### The static permittivity and formation energy of crystals of space group Pm-3m

Calculations with PBEsol, carried out in Quantum ESPRESSO, provide the static permittivity and formation energy of the 11 crystals of space group Pm-3m listed in the table below.

```
crystal   static relative permittivity  formation energy (eV/atom)
Ba3SrTe4                         13.32                       -1.75
SrCa3Te4                         12.94                       -1.66
Mg3H3N                           12.72                       -0.49
Sr3AsCl3                         10.38                       -2.09
K4H3Cl                            9.80                       -0.64
Rb3KH4                            8.94                       -0.20
CsRb3F4                           8.37                       -2.66
KNa3I4                            8.35                       -1.45
Ba3SrCl8                          7.65                       -2.62
K4H3F                             7.50                       -0.85
Rb4Br3Cl                          5.73                       -1.89
```

Of the crystals in the table, Rb3KH4 has the highest formation energy (-0.20 eV/atom) and CsRb3F4 the lowest (-2.66 eV/atom). The formation energy does not appear to follow the static permittivity in any consistent way across this set of crystals. The 4 crystals that contain hydrogen have a mean formation energy of -0.55 eV/atom, against -2.02 eV/atom for the remaining crystals.